## Calculated Debye temperature, mean nearest-neighbour distance, Young's modulus and bulk modulus of crystals of 5 elements

The table below gives the Debye temperature, mean nearest-neighbour distance, Young's modulus and bulk modulus for 13 crystals of 5 elements, all of them calculated with SevenNet-0 in SevenNet.

| crystal | elastic Debye temperature (K) | mean nearest-neighbour distance (Å) | Young's modulus (GPa) | bulk modulus (GPa) |
|---|---|---|---|---|
| Zr2Sn2Te3SeS4 (Pm) | 153.7 | 2.6766 | 26 | 23 |
| Li2MgSnSe2S2 (Pc) | 227.9 | 2.4713 | 33 | 31 |
| CsKZnS2O6 (R3m) | 289.0 | 1.8744 | 47 | 37 |
| Al2In4SbAs4P (P1) | 225.2 | 2.5251 | 53 | 49 |
| Li3AlGa2S5O (Cm) | 391.0 | 2.2852 | 71 | 55 |
| LiTaNbAgO6 (C2) | 243.9 | 2.0239 | 49 | 74 |
| ZrSi2GeN4O2 (P1) | 473.2 | 1.7431 | 112 | 95 |
| TiSi2GeN4O2 (P1) | 574.4 | 1.7252 | 141 | 105 |
| Hf2TiSnC2O2 (Pm) | 279.7 | 2.1223 | 93 | 105 |
| BaCaScNbO6 (R3) | 515.1 | 2.1399 | 176 | 132 |
| BaSrHfSnO6 (R-3m) | 477.5 | 2.2468 | 220 | 149 |
| HfSiGePbO8 (Imm2) | 517.7 | 1.8818 | 239 | 190 |
| HfSiGeSnO8 (Imm2) | 610.6 | 1.8783 | 287 | 218 |

In this set, the mean nearest-neighbour distance is largest for Zr2Sn2Te3SeS4 and smallest for TiSi2GeN4O2, at 2.6766 Å and 1.7252 Å respectively. As a rule, though not without exception, a crystal with a larger mean nearest-neighbour distance has a lower Debye temperature here. This does not hold for BaCaScNbO6 and CsKZnS2O6. Although BaCaScNbO6 has the larger mean nearest-neighbour distance (2.1399 Å against 1.8744 Å), its Debye temperature (515.1 K) is higher than that of CsKZnS2O6 (289.0 K). With mean nearest-neighbour distances of 1.8744 Å and 1.8783 Å, CsKZnS2O6 and HfSiGeSnO8 are almost alike in this respect. Their Debye temperatures, however, are distinctly different: 289.0 K and 610.6 K.